The table below lists the formation energy and mean nearest-neighbour distance of 13 crystals that contain tin, which we calculate with PBEsol in VASP 6.6.1.

```
crystal              formation energy (eV/atom)  mean nearest-neighbour distance (Å)
MgSn3 (P6_3/mmc)                         -0.077                               3.2379
SnBi3 (R-3m)                              0.025                               3.1370
SnPb3TeSe2S (Pmm2)                       -0.455                               2.9911
Ti3Sn (Fm-3m)                            -0.245                               2.8202
Ag2AuSn3 (P6_3/mmc)                      -0.094                               2.7976
NiCu4Pd7Sn4 (P-43m)                      -0.378                               2.6540
MgSnPbS3 (I4mm)                          -0.771                               2.5974
Ge5Sn2Pb (P3m1)                           0.161                               2.5798
ZrSnS4 (Imma)                            -0.933                               2.5495
Sn2SeO3 (R-3m)                           -1.258                               2.2075
InHgSnO4 (Pmc2_1)                        -1.201                               2.1537
Ta2GeSnO8 (P-4m2)                        -2.145                               2.0537
MgZnSn2O4 (P3m1)                         -1.467                               2.0518
```

Crystals with a higher formation energy mostly have a larger mean nearest-neighbour distance as well. The tendency does not hold for Ge5Sn2Pb and SnPb3TeSe2S. With 0.161 eV/atom against -0.455 eV/atom, Ge5Sn2Pb has the higher formation energy, yet its mean nearest-neighbour distance (2.5798 Å) is smaller than that of SnPb3TeSe2S (2.9911 Å). Of all crystals in the table, MgSn3 has the largest mean nearest-neighbour distance (3.2379 Å) and MgZnSn2O4 the smallest (2.0518 Å).